Calculated band gap and electron affinity of films that contain oxygen

This report covers 9 films that contain oxygen. For each of them I calculated the band gap and electron affinity with r2SCAN+D3(BJ) in the unnamed plane-wave code, and the table gives the values.

| crystal | crystal structure | film | band gap (eV) | electron affinity (eV) |
|---|---|---|---|---|
| GeO2(10-11) | P3_121 | 3.4 Å | 1.5 | 5.79 |
| Nb2O5(010) | Pmmn | 12.9 Å | 1.7 | 4.34 |
| SrO2(100) | Cmcm | 5.2 Å | 3.0 | 1.16 |
| Na2Be2O3(001) | P2_1/c | 12.3 Å | 3.7 | 1.16 |
| Y2ScAlO6(11-20) | P-6m2 | 3.5 Å | 4.1 | 2.01 |
| LiNbO3(10-11) | R-3 | 17.3 Å | 4.2 | 3.55 |
| ZrO2(101) | P4_2/nmc | 8.8 Å | 4.2 | 2.87 |
| RbSrCO3F(11-20) | P-6m2 | 10.5 Å | 4.3 | 1.23 |
| CO2(001) | P4_12_12 | 4.2 Å | 5.9 | 3.46 |

As far as these results go, there is no clear link between band gap and electron affinity.